Results for crystals of four elements: Debye temperature, Poisson's ratio and Young's modulus

The Debye temperature, Poisson's ratio and Young's modulus of 16 crystals of four elements are listed below. They were computed with SevenNet, using SevenNet-l3i5.

```
crystal,structure,elastic Debye temperature (K),Poisson's ratio,Young's modulus (GPa)
Al5GaPN5,Cm,675,0.2942,197.19
Sc2AlGaO6,P-6m2,670,0.3006,222.68
Mg2Si2GeO8,C2/m,656,0.2324,172.10
ZrHfTi2N4,C2/m,588,0.2867,318.97
CaLi2Mn3O8,R-3m,508,0.2750,107.44
ZrHf6TiN8,Cm,486,0.2956,336.18
Ca2SnTeO6,C2/m,454,0.3214,143.55
TaNbAl2O8,I-4,438,0.3956,138.45
AlIn3Cu4O8,C2/m,374,0.3577,112.07
Ta2Nb2CrN5,C2/m,371,0.3731,170.48
CaHf2SnO6,Amm2,367,0.2985,133.84
AlGaPbO4,Cc,319,0.2704,82.72
Sr2PtSeO6,C2/m,269,0.3210,62.53
SrZnTeO,Cmcm,238,0.2929,57.88
Cs2HgPBr6,P4/mmm,158,0.2992,29.40
Ba2PbBiS6,C2/m,140,0.4182,23.41
```

- As a tendency, the Debye temperature is higher in crystals whose Young's modulus is higher. This does not hold for every pair.
- Ta2Nb2CrN5 and CaLi2Mn3O8 go against this tendency. The Young's modulus of Ta2Nb2CrN5 is higher, 170.48 GPa against 107.44 GPa. Yet its Debye temperature is lower, 371 K against 508 K.
- The tendency also fails for ZrHf6TiN8 and Al5GaPN5. Of the two, ZrHf6TiN8 has the higher Young's modulus, 336.18 GPa against 197.19 GPa. Even so, its Debye temperature of 486 K is lower than the value of 675 K for Al5GaPN5.
- The Young's modulus ranges from 23.41 GPa for Ba2PbBiS6 to 336.18 GPa for ZrHf6TiN8.